Listed below are 20 crystals of space group Pmmm with their bulk modulus, volume per atom and formation energy, as calculated with MACE-MPA-0 in MACE 0.3.16. Unlike the other columns, the mean atomic mass was derived from the formula rather than calculated.

| crystal | bulk modulus (GPa) | mean atomic mass (u) | volume per atom (Å³) | formation energy (eV/atom) |
|---|---|---|---|---|
| VMnB4 | 251.14 | 25 | 7.596 | -0.53 |
| TiMoB4 | 291.73 | 31 | 8.651 | -0.72 |
| Ti3NbN4 | 262.35 | 37 | 9.874 | -1.58 |
| FeNi2 | 189.85 | 58 | 11.264 | -0.05 |
| ScAlIn2N4 | 192.03 | 45 | 11.570 | -0.54 |
| HfGeSn2O8 | 186.56 | 51 | 11.973 | -2.23 |
| Co3Pd | 178.68 | 71 | 12.237 | 0.06 |
| Zr2TiNbO8 | 205.75 | 38 | 12.440 | -3.15 |
| ZrHfSn2O8 | 192.29 | 53 | 12.850 | -2.69 |
| Fe2NiPt | 188.87 | 91 | 12.871 | -0.14 |
| MnCo4Pd2Pt | 173.51 | 87 | 13.155 | 0.02 |
| VNiPt | 235.71 | 102 | 13.184 | -0.39 |
| FeNiPdPt | 193.09 | 104 | 13.702 | -0.14 |
| Fe2Ni2PdPt3 | 205.50 | 115 | 13.733 | -0.18 |
| NiPd3Si8 | 136.46 | 50 | 15.690 | -0.22 |
| Ta2SiGe | 204.66 | 116 | 16.339 | -0.13 |
| InSnBrO3 | 97.09 | 60 | 16.564 | -1.17 |
| ScNbGa2 | 114.48 | 69 | 17.321 | -0.42 |
| BaSrGa4 | 35.69 | 84 | 27.710 | -0.49 |
| CsNaCd8Sb6 | 20.74 | 112 | 32.092 | -0.14 |

The highest bulk modulus was calculated for TiMoB4, at 291.73 GPa, and the lowest bulk modulus for CsNaCd8Sb6, at 20.74 GPa. The crystals with the larger volume per atom generally had the lower bulk modulus.

The tendency did not hold for VNiPt and FeNi2. With a larger volume per atom (13.184 Å³ against 11.264 Å³), VNiPt nevertheless had the higher bulk modulus of the two (235.71 GPa against 189.85 GPa). Another exception was found for Fe2Ni2PdPt3 and HfGeSn2O8. Although Fe2Ni2PdPt3 had the larger volume per atom, at 13.733 Å³ compared with 11.973 Å³ for HfGeSn2O8, its bulk modulus (205.50 GPa) was higher than that of HfGeSn2O8 (186.56 GPa). The 3 crystals that contain titanium had a mean bulk modulus of 253.28 GPa, the others a mean of 164.49 GPa.